The table lists the band gap and lattice parameter b of 16 crystals of space group C222 that contain oxygen, calculated with PBEsol in the unnamed plane-wave code. The mean atomic mass follows directly from the composition and is not a calculated quantity.

| crystal | mean atomic mass (u) | band gap (eV) | b (Å) |
|---|---|---|---|
| Si3Sn9O16 | 50.31 | 1.09 | 11.916 |
| Si2SnO6 | 30.10 | 3.30 | 9.537 |
| Ti3SnO8 | 32.53 | 2.42 | 9.951 |
| ZrHfSi2O8 | 37.82 | 3.66 | 9.844 |
| HfTiTa2O8 | 59.69 | 0.00 | 9.918 |
| Hf2SnO6 | 63.52 | 3.67 | 10.635 |
| TiSn3O8 | 44.33 | 2.61 | 10.261 |
| TiPb2O6 | 62.03 | 1.46 | 10.412 |
| Si4GeSnO12 | 27.54 | 3.62 | 9.221 |
| HfTiNb2O8 | 45.01 | 0.00 | 9.971 |
| ZrTiGe2O8 | 34.36 | 2.87 | 9.957 |
| ZrHfNb2O8 | 48.63 | 0.00 | 10.153 |
| Hf2TiGeO8 | 50.46 | 2.89 | 10.078 |
| Hf2TiRuO8 | 52.83 | 0.00 | 9.961 |
| ZrHfTi2O8 | 41.12 | 2.26 | 10.097 |
| Sn9Pb3O16 | 69.50 | 0.29 | 12.310 |

The lattice parameter b follows the mean atomic mass in most cases: a higher mean atomic mass, a larger lattice parameter b. The trend does not hold for HfTiTa2O8 compared with TiSn3O8. With a mean atomic mass of 59.69 u against 44.33 u, HfTiTa2O8 still has the smaller lattice parameter b, 9.918 Å against 10.261 Å.

Hf2TiRuO8 and ZrHfNb2O8 also depart from the trend. The mean atomic mass of Hf2TiRuO8 is higher, 52.83 u compared with 48.63 u, but its lattice parameter b of 9.961 Å is smaller than the 10.153 Å of ZrHfNb2O8. Sn9Pb3O16 has the largest lattice parameter b in the table (12.310 Å), and Si4GeSnO12 has the smallest lattice parameter b (9.221 Å).